**Computed Debye temperature, c-axis lattice thermal conductivity at 300 K and maximum zone-centre phonon frequency without LO shift of crystals that contain phosphorus**

Calculations with PBEsol in VASP supply the Debye temperature, c-axis lattice thermal conductivity at 300 K and maximum zone-centre phonon frequency without LO shift of 6 crystals that contain phosphorus, and the table collects the results.

| crystal | structure | elastic Debye temperature (K) | c-axis lattice thermal conductivity at 300 K (W/(m K)) | max. phonon at Γ, no LO shift (cm⁻¹) |
|---|---|---|---|---|
| CsCd4P3 | P4/mmm | 203 | 0.43 | 263.53 |
| In2SbP | P-4m2 | 228 | 10.37 | 275.20 |
| AlGa2As2P | I-4m2 | 377 | 27.26 | 387.16 |
| AlGa2In2P5 | R3m | 373 | 20.10 | 444.36 |
| Al2InP2N | I-4m2 | 433 | 6.79 | 484.00 |
| Al2GaP2N | I-4m2 | 543 | 17.36 | 507.33 |

Of all the crystals in the table, Al2GaP2N has the highest Debye temperature, at 543 K, whereas CsCd4P3 has the lowest Debye temperature, at 203 K. A general trend links the two properties, in that a higher Debye temperature usually comes with a higher maximum zone-centre phonon frequency without LO shift.

A counterexample is provided by AlGa2As2P, whose Debye temperature of 377 K is higher than the 373 K of AlGa2In2P5, while its maximum zone-centre phonon frequency without LO shift (387.16 cm⁻¹) is nevertheless lower than the 444.36 cm⁻¹ of AlGa2In2P5. If we separate out the 3 crystals that contain gallium, their mean Debye temperature is 431 K, while the others average 288 K.